**Defect formation energy and maximum gap near the Fermi level for a set of selenium vacancies in crystals that contain sulfur**

For 7 selenium vacancies in crystals that contain sulfur, we collect here the defect formation energy and maximum gap near the Fermi level as obtained from r2SCAN+D3(BJ) calculations carried out in GPAW 26.7.0.

| crystal | crystal structure | defect | defect formation energy (eV) | max. gap near the Fermi level (eV) |
|---|---|---|---|---|
| Mo2Se3S | P-6m2 | Se vacancy (site 1 of 3), cell of 35 atoms | 3.03 | 0.281 |
| W2Se3S | Pmn2_1 | Se vacancy (site 2 of 3), cell of 23 atoms | 3.14 | 0.720 |
| WMoSe3S | P3m1 | Se vacancy (site 2 of 3), cell of 23 atoms | 3.18 | 0.691 |
| Sn2SeS3 | Cm | Se vacancy (site 2 of 2), cell of 23 atoms | 1.79 | 0.781 |
| W4Se3S5 | Cm | Se vacancy (site 2 of 3), cell of 23 atoms | 3.16 | 0.562 |
| TiSnSe2S2 | P3m1 | Se vacancy (next to 3 Ti), cell of 23 atoms | 2.25 | 0.333 |
| W3MoSe7S | P3m1 | Se vacancy (site 2 of 7), cell of 35 atoms | 3.22 | 0.629 |

The maximum gap near the Fermi level does not follow the defect formation energy in any recognizable way across these crystals. The largest maximum gap near the Fermi level in the table belongs to the Se vacancy in Sn2SeS3 (0.781 eV), and the smallest to the Se vacancy in Mo2Se3S (0.281 eV). If we separate the 4 crystals that contain tungsten from the rest, their mean maximum gap near the Fermi level is 0.650 eV, against 0.465 eV for the others. The defects considered here are neutral, and their energies refer to atoms exchanged with the pure elements.